For this numerical experiment the maximum shift of a host atom, gap between filled and empty levels and outward shift of the neighbours of 9 point defects in crystals that contain zinc were calculated with PBE, using the unnamed code, and the results are collected in the following table.

| crystal | crystal structure | defect | max. shift of a host atom (Å) | gap between filled and empty levels (eV) | mean outward shift of neighbours (Å) |
|---|---|---|---|---|---|
| MgZn2CdTe4 | P-4m2 | Mg vacancy, cell of 31 atoms | 0.16 | 0.0 | -0.16 |
| MgZn2Te3 | Pmm2 | Zn vacancy (site 2 of 3), cell of 23 atoms | 0.24 | 0.0 | -0.14 |
| MgZn5O6 | Cm | O vacancy (site 3 of 6), cell of 35 atoms | 0.25 | 1.7 | -0.14 |
| MgZnSe2 | P3m1 | Se vacancy (next to 1 Mg and 3 Zn), cell of 35 atoms | 0.89 | 1.3 | -0.06 |
| ZnHg2Te3 | C2 | Zn-on-Te antisite (2-fold site), cell of 24 atoms | 0.45 | 0.5 | -0.02 |
| ZnGeP2 | I-42d | Ge-on-P antisite, cell of 40 atoms | 0.14 | 0.0 | 0.07 |
| MgZn2Cd3Se2S4 | P3m1 | Zn-on-Se antisite (next to 1 Mg and 3 Zn), cell of 36 atoms | 0.20 | 0.0 | 0.10 |
| ZnCd3O4 | P-43m | Cd vacancy, cell of 31 atoms | 0.20 | 0.0 | 0.19 |
| Zn4Te2SeS | Cm | Te-on-S antisite, cell of 32 atoms | 0.24 | 1.1 | 0.23 |

Crystals with a larger gap between filled and empty levels tend to have a larger maximum shift of a host atom as well, although the trend is not strict. An exception to the trend appears when the O vacancy in MgZn5O6 is compared with the Se vacancy in MgZnSe2. The gap between filled and empty levels of the O vacancy in MgZn5O6, 1.7 eV, is larger than that of the Se vacancy in MgZnSe2, 1.3 eV, and still its maximum shift of a host atom is smaller, 0.25 Å against 0.89 Å.